### Calculated volume per atom, formation energy and band gap of crystals that contain lithium

Table 1 lists the volume per atom, formation energy and band gap of 13 crystals that contain lithium, calculated at the PBEsol level with the unnamed code. The mean atomic mass is not a calculated quantity but follows directly from the chemical formula.

| crystal | volume per atom (Å³) | formation energy (eV/atom) | mean atomic mass (u) | band gap (eV) |
|---|---|---|---|---|
| Li2InSbSe4 (I-4m2) | 21.691 | -0.7093 | 70.8 | 0.000 |
| LiNbSe3 (R3c) | 21.483 | -0.7640 | 67.4 | 0.457 |
| LiInSe2 (I4_1/amd) | 21.463 | -0.7752 | 69.9 | 0.325 |
| LiNbS3 (R3c) | 18.688 | -0.9692 | 39.2 | 0.593 |
| LiYbRhSb (F-43m) | 17.615 | -0.6909 | 101.2 | 0.000 |
| Li9Sb2As (Immm) | 16.102 | -0.6665 | 31.7 | 0.761 |
| Li9SbAs2 (Immm) | 15.067 | -0.6790 | 27.8 | 0.932 |
| Na3LiC2O6 (P-6m2) | 12.084 | -1.7383 | 16.3 | 3.115 |
| Li6SiSn2F18 (P3) | 11.024 | -2.8754 | 24.0 | 5.545 |
| NaLi3C2O6 (P-3m1) | 10.747 | -1.7635 | 13.7 | 3.344 |
| Li2TaNbO6 (R3) | 10.507 | -2.6952 | 38.4 | 3.535 |
| Li6Si2SnF18 (P3) | 10.452 | -3.0215 | 20.7 | 5.987 |
| Li2CO3 (P6_3/mmc) | 9.472 | -1.8107 | 12.3 | 3.937 |

The volume per atom hardly distinguishes Li2TaNbO6 (10.507 Å³) from Li6Si2SnF18 (10.452 Å³), but the band gap does, at 3.535 eV and 5.987 eV. With few exceptions, the band gap is smaller where the volume per atom is larger. For LiNbSe3 and LiYbRhSb, the trend does not hold: the volume per atom is 21.483 Å³ for LiNbSe3 and 17.615 Å³ for LiYbRhSb, whereas the band gap is 0.457 eV and 0.000 eV, respectively, so the band gap of LiNbSe3 is larger. The 4 crystals that contain antimony have a mean band gap of 0.423 eV, compared with 2.982 eV for the rest.